Here we compare effective hole mass, band gap and effective electron mass for 10 crystals of space group P4mm that contain oxygen. The values come from calculations with PBE, run in CP2K. Structure relaxation was done separately, with PBEsol. The calculations do not give the mean atomic mass. It follows directly from the formula.

| crystal | hole mass (mₑ) | mean atomic mass (u) | band gap (eV) | electron mass (mₑ) |
|---|---|---|---|---|
| Sr2TiPbO6 | 1.54 | 53 | 0.8 | 0.3 |
| SrTiSnPbO6 | 1.52 | 56 | 1.8 | 0.7 |
| TaNb2SbO10 | 1.50 | 46 | 1.0 | 0.4 |
| TaNb2PO10 | 1.50 | 40 | 0.4 | 0.4 |
| TaNb2AsO10 | 1.43 | 43 | 0.9 | 0.4 |
| BaSrZrSnO6 | 1.31 | 53 | 2.4 | 0.3 |
| Ba3ZrTi2O9 | 1.21 | 50 | 1.8 | 0.6 |
| PbZrO3 | 0.55 | 69 | 2.1 | 0.3 |
| HfPbO3 | 0.54 | 87 | 2.2 | 0.3 |
| ZrTi2Pb3O9 | 0.49 | 64 | 1.5 | 0.8 |

Band gap and mean atomic mass tend to move together. Where the band gap is larger, the mean atomic mass is mostly higher. Not every crystal fits. BaSrZrSnO6 has a larger band gap than ZrTi2Pb3O9 (2.4 eV against 1.5 eV), but a lower mean atomic mass (53 u against 64 u). Look also at TaNb2SbO10 and Sr2TiPbO6. With 1.0 eV, TaNb2SbO10 has the larger band gap of the two, while Sr2TiPbO6 has 0.8 eV. In mean atomic mass, though, TaNb2SbO10 comes out lower, with 46 u against 53 u for Sr2TiPbO6.